## Computed maximum gap near the Fermi level and defect formation energy for oxygen vacancies

Below are 11 oxygen vacancies with their maximum gap near the Fermi level and defect formation energy, calculated with LDA using SIESTA.

| crystal | crystal structure | defect | max. gap near the Fermi level (eV) | defect formation energy (eV) |
|---|---|---|---|---|
| SnO2 | P4_2/mnm | O vacancy, cell of 23 atoms | 0.98 | 4.382 |
| SiSn3O8 | Cmmm | O vacancy (next to 3 Sn), cell of 23 atoms | 1.41 | 4.391 |
| BiClO | P4/nmm | O vacancy, cell of 23 atoms | 1.46 | 4.236 |
| K2SnO3 | Pnma | O vacancy (next to 1 Sn), cell of 23 atoms | 1.79 | 3.027 |
| NaInW2O8 | P2 | O vacancy (site 4 of 4), cell of 23 atoms | 1.81 | 5.726 |
| ScTaO4 | Pc | O vacancy (site 2 of 4), cell of 23 atoms | 2.22 | 6.891 |
| Be5CdO6 | Cm | O vacancy (site 5 of 6), cell of 35 atoms | 2.75 | 6.481 |
| Al2O3 | C2/m | O vacancy (site 1 of 3), cell of 29 atoms | 3.34 | 1.532 |
| LiAlO2 | R-3m | O vacancy, cell of 27 atoms | 4.24 | 7.614 |
| Si3GeO8 | C2 | O vacancy (site 2 of 4), cell of 23 atoms | 5.17 | 4.285 |
| SiO2 | P4_32_12 | O vacancy, cell of 23 atoms | 5.78 | 0.989 |

The defect formation energy and the maximum gap near the Fermi level show no clear relation in this table. Crystals that contain tin (3 of them) average 1.39 eV in maximum gap near the Fermi level, against 3.35 eV for the remainder.

We consider neutral defects only. Atoms removed or added are exchanged with the pure elements.